**Results for crystals that contain nitrogen: band gaps**

Calculations with HSE06 in VASP 6.6.1 give the band gaps of 10 crystals that contain nitrogen. The table collects the results. Before these calculations, all structures were relaxed with PBE. The column for mean atomic mass is taken from the formula alone, not from the calculations.

| crystal | structure | band gap (eV) | mean atomic mass (u) |
|---|---|---|---|
| YGaN2 | P3m1 | 1.918 | 46.66 |
| Li2HfN2 | P-3m1 | 2.951 | 44.08 |
| Li7Au2N3 | R-3m | 1.069 | 40.38 |
| AlGaPN | P3m1 | 0.000 | 35.42 |
| Ca6GaN5 | P6_3/mcm | 1.655 | 31.69 |
| ScN | rock salt | 0.926 | 29.48 |
| LiZnN | P4/nmm | 1.954 | 28.78 |
| Si5CN8 | R-3m | 0.718 | 18.89 |
| B2PN | P3m1 | 1.197 | 16.65 |
| Al2B3N5 | Cm | 3.800 | 15.64 |

In this table, the band gap and the mean atomic mass show no clear relation. In band gap, YGaN2 and LiZnN are nearly alike, at 1.918 eV and 1.954 eV. In mean atomic mass they differ clearly, at 46.66 u and 28.78 u.